For this comparison I took 12 films with (110) faces and calculated their surface energy, mean nearest-neighbour distance and work function with r2SCAN, using the unnamed plane-wave code.

| crystal | crystal structure | film | surface energy (J/m²) | mean nearest-neighbour distance (Å) | work function (eV) |
|---|---|---|---|---|---|
| AlNi(110) | CsCl type | 16.2 Å | 1.768 | 2.4521 | 4.8 |
| VCoSi(110) | half-Heusler | 5.7 Å | 2.957 | 2.2567 | 4.5 |
| ThPdSn(110) | half-Heusler | 11.9 Å | 1.431 | 2.8298 | 3.5 |
| AlPd(110) | P2_13 | 10.3 Å | 1.847 | 2.5249 | 4.6 |
| Li(110) | fcc | 7.6 Å | 0.526 | 3.0737 | 3.0 |
| MgTiTlAg(110) | F-43m | 12.0 Å | 0.898 | 2.8380 | 4.2 |
| Pt(110) | fcc | 9.7 Å | 2.049 | 2.6776 | 5.2 |
| Ti2ZnSn(110) | Pmmm | 9.5 Å | 1.324 | 2.8004 | 4.2 |
| Al2CoNi(110) | P4/mmm | 5.9 Å | 2.060 | 2.4227 | 4.9 |
| Ru(110) | fcc | 8.0 Å | 2.923 | 2.5483 | 4.3 |
| NiGe(110) | Pnma | 8.7 Å | 1.649 | 2.2856 | 4.6 |
| Au(110) | fcc | 5.7 Å | 1.070 | 2.7752 | 5.0 |

I see a general tendency for the mean nearest-neighbour distance to be smaller when the surface energy is higher. It is a tendency, not a law. The tendency does not hold for Ru(110) compared with NiGe(110). Although the surface energy of Ru(110) is higher (2.923 J/m² against 1.649 J/m²), its mean nearest-neighbour distance, 2.5483 Å, is larger than the 2.2856 Å of NiGe(110). VCoSi(110) has the highest surface energy here (2.957 J/m²), while Li(110) sits at the other end with 0.526 J/m².